## Computed effective electron mass and minimum direct gap of crystals of two elements

For 11 crystals of two elements, the table gives the effective electron mass and minimum direct gap calculated with GLLB-SC in GPAW. All calculations start from structures relaxed with r2SCAN+rVV10.

| crystal | electron mass (mₑ) | minimum direct gap (eV) |
|---|---|---|
| SnSe (Pnma) | 0.22 | 1.446 |
| B2Te3 (R-3c) | 0.24 | 0.811 |
| PbS (P6_3mc) | 0.25 | 1.072 |
| GeO (P4/nmm) | 0.32 | 3.072 |
| SnO (Pmn2_1) | 0.36 | 3.110 |
| B2Se3 (R-3c) | 0.39 | 1.909 |
| BN (P6_3/mmc) | 0.67 | 6.395 |
| BN (P-6m2) | 0.82 | 7.562 |
| B2O3 (R-3c) | 0.84 | 9.064 |
| MoO3 (Pnma) | 1.19 | 4.318 |
| Se2C (Pa-3) | 1.84 | 3.721 |

With 9.064 eV, B2O3 has the largest minimum direct gap listed, while B2Te3 has the smallest at 0.811 eV. As a rule, a larger effective electron mass goes with a larger minimum direct gap in this table, though not in every case. Not every pair follows this. For Se2C, the effective electron mass is larger than for BN (P-6m2) (1.84 mₑ against 0.82 mₑ), but the minimum direct gap is smaller (3.721 eV against 7.562 eV). The 5 crystals that contain boron have a mean minimum direct gap of 5.148 eV, the others one of 2.790 eV.